The table lists the band gap, ionisation energy and electron affinity of 11 films that contain sulfur, calculated with PBE0@PBE in GPAW. Geometries come from an earlier relaxation with PBE.

| crystal | crystal structure | film | band gap (eV) | ionisation energy (eV) | electron affinity (eV) |
|---|---|---|---|---|---|
| BaSeS(010) | Cc | 9.9 Å | 2.9 | 5.4 | 2.44 |
| Cd2TeS(11-20) | R3m | 4.4 Å | 3.5 | 6.6 | 3.11 |
| PbS(001) | rock salt | 6.0 Å | 2.9 | 5.3 | 2.37 |
| Ba4In2Te2S5(100) | P4/mbm | 4.2 Å | 3.2 | 5.5 | 2.29 |
| MgZnSeS(11-20) | P3m1 | 10.1 Å | 4.1 | 7.1 | 2.99 |
| BiS2(001) | C2/m | 22.0 Å | 2.5 | 5.8 | 3.37 |
| ZnCd2SeS2(11-20) | P3m1 | 6.2 Å | 3.4 | 6.9 | 3.50 |
| LiPS3(110) | C2/m | 5.6 Å | 4.0 | 7.5 | 3.55 |
| CdS(10-10) | wurtzite | 18.2 Å | 2.8 | 7.0 | 4.17 |
| La2SO2(11-20) | P-3m1 | 10.2 Å | 4.4 | 5.3 | 0.87 |
| Zn2SeS(010) | Pmc2_1 | 20.5 Å | 3.3 | 6.8 | 3.50 |

Averaged over the 3 crystals that contain zinc, the ionisation energy is 6.9 eV. Averaged over the others, it is 6.0 eV. Where the ionisation energy is higher, the electron affinity is usually larger too. MgZnSeS(11-20) runs against this: its ionisation energy is higher than that of Zn2SeS(010) (7.1 eV against 6.8 eV), yet its electron affinity is smaller (2.99 eV against 3.50 eV).